The 12 crystals of space group P6_3/mmc in the following table were each treated with PET-OMat-S in UPET, and the table shows the calculated elastic constant C33, elastic constant C13 and elastic constant C44.

```
crystal    C33 (GPa)  C13 (GPa)  C44 (GPa)
Ti2TaCrC2        411        146       85.6
Pd2Si            179        130       56.0
Al2Re            213        129      168.4
Au               147        121        9.4
Zr2AlN           218         77       93.7
MgAgN             87         44        8.9
SrIrAs            88         41       25.4
NaNbS2           140         38       40.3
Ga2GeC           144         31       19.3
NaNbSe2          112         30       34.3
NaNbO2           306         24       44.7
Na3P              57          7       10.7
```

At the top of the range for elastic constant C44 is Al2Re, with 168.4 GPa. At the bottom is MgAgN, with 8.9 GPa. There is a general tendency for the elastic constant C44 to rise with the elastic constant C33: a higher elastic constant C33 mostly goes with a higher elastic constant C44. The trend does not hold everywhere. Compare Au and SrIrAs, with an elastic constant C33 of 147 GPa and 88 GPa respectively. Although Au has the higher elastic constant C33, its elastic constant C44 of 9.4 GPa is lower than the 25.4 GPa found for SrIrAs. The elastic constant C44 decreases steadily along the series NaNbO2 44.7 GPa, NaNbS2 40.3 GPa, NaNbSe2 34.3 GPa, in which a single element is replaced by the next one down its group.